This table collects calculated formation energy and refractive index for 6 crystals of space group R3m that contain nitrogen. The method throughout is PBEsol, and the program is VASP 6.6.1.

```
crystal    formation energy (eV/atom)  long-wavelength refractive index
CuCNO                           −0.12                              2.06
MgSiN2                          −0.96                              2.20
CsNO3                           −1.14                              1.50
ScAl2GaN4                       −1.21                              2.70
Sc2AlGaN4                       −1.38                              3.03
ScAlN2                          −1.50                              2.45
```

Of the crystals listed, CuCNO has the highest formation energy, at −0.12 eV/atom, and ScAlN2 has the lowest formation energy, at −1.50 eV/atom. The refractive index and the formation energy tend to run in opposite directions here. Where the refractive index is higher, the formation energy is mostly lower. CuCNO and CsNO3 show an exception. The refractive index is higher for CuCNO (2.06, against 1.50 for CsNO3), yet the formation energy of CuCNO is higher: −0.12 eV/atom against −1.14 eV/atom. Of the crystals listed, 3 contain scandium. Their mean formation energy is −1.36 eV/atom, while that of the others is −0.74 eV/atom.